We calculated the volume per atom and density of 10 crystals that contain aluminium with PET-MAD-S 1.6, using UPET, and collect the values below. Unlike the other columns, the mean atomic mass comes from the formula and not from the calculations.

<table>
<tr><th>crystal</th><th>structure</th><th>volume per atom (Å³)</th><th>mean atomic mass (u)</th><th>density (g/cm³)</th></tr>
<tr><td>Al2GaInSb4</td><td>Cm</td><td>30.67</td><td>90.69</td><td>4.911</td></tr>
<tr><td>Al5InAs5P</td><td>Pm</td><td>23.35</td><td>54.61</td><td>3.883</td></tr>
<tr><td>AlBSbAs</td><td>P3m1</td><td>20.79</td><td>58.62</td><td>4.682</td></tr>
<tr><td>Al2In4As3N3</td><td>Cm</td><td>19.29</td><td>65.00</td><td>5.595</td></tr>
<tr><td>MgAl2</td><td>P-3m1</td><td>17.92</td><td>26.09</td><td>2.418</td></tr>
<tr><td>AlGa</td><td>Cm</td><td>16.48</td><td>48.35</td><td>4.872</td></tr>
<tr><td>Al2RhRu</td><td>Pm</td><td>13.26</td><td>64.49</td><td>8.078</td></tr>
<tr><td>InAlN2</td><td>Pmc2_1</td><td>12.74</td><td>42.45</td><td>5.532</td></tr>
<tr><td>ScAlN2</td><td>I-42d</td><td>12.32</td><td>24.99</td><td>3.367</td></tr>
<tr><td>Sc6AlIn3N10</td><td>Pm</td><td>11.37</td><td>39.06</td><td>5.706</td></tr>
</table>

Of all entries, Al2GaInSb4 has the largest volume per atom, 30.67 Å³, and Sc6AlIn3N10 the smallest, 11.37 Å³. As the volume per atom grows, the mean atomic mass tends to grow with it, though not in every case. Al5InAs5P and Al2In4As3N3 go against this tendency. Al5InAs5P has the larger volume per atom (23.35 Å³ against 19.29 Å³), yet its mean atomic mass, 54.61 u, is lower than that of Al2In4As3N3, 65.00 u. Among the 4 crystals that contain nitrogen, the volume per atom averages 13.93 Å³. Outside this group the average is 20.41 Å³.